UPET calculations with PET-OMat-S give the maximum shift of a host atom and defect formation energy listed here for 8 point defects in crystals that contain nitrogen.

| crystal | crystal structure | defect | max. shift of a host atom (Å) | defect formation energy (eV) |
|---|---|---|---|---|
| Ge2SiN4 | P2_1/m | Si-on-Ge antisite (site 2 of 2), cell of 28 atoms | 0.1 | −2.40 |
| ScN | zinc blende | Li interstitial, cell of 33 atoms | 0.1 | −0.58 |
| Al3InN4 | P3m1 | In vacancy, cell of 31 atoms | 0.2 | 4.97 |
| Al3InAs3N | Cm | In-on-As antisite (site 1 of 2), cell of 32 atoms | 0.2 | 2.48 |
| Al3Ga2InN6 | Cm | Ga vacancy (site 2 of 2), cell of 35 atoms | 0.3 | 6.94 |
| Al2PN | P3m1 | Al-on-P antisite, cell of 36 atoms | 0.4 | 2.95 |
| Ga4InN5 | I-4 | Ga interstitial, cell of 31 atoms | 1.1 | 6.33 |
| Ge3N4 | I-43d | Ge interstitial, cell of 29 atoms | 1.1 | 7.39 |

Where the maximum shift of a host atom is larger, the defect formation energy is usually higher too. Compare the Al-on-P antisite in Al2PN and the In vacancy in Al3InN4: the maximum shift of a host atom is larger for the Al-on-P antisite in Al2PN (0.4 Å, against 0.2 Å), but the defect formation energy is lower (2.95 eV, against 4.97 eV). Defect energies are for neutral defects, with atoms exchanged with the pure elements.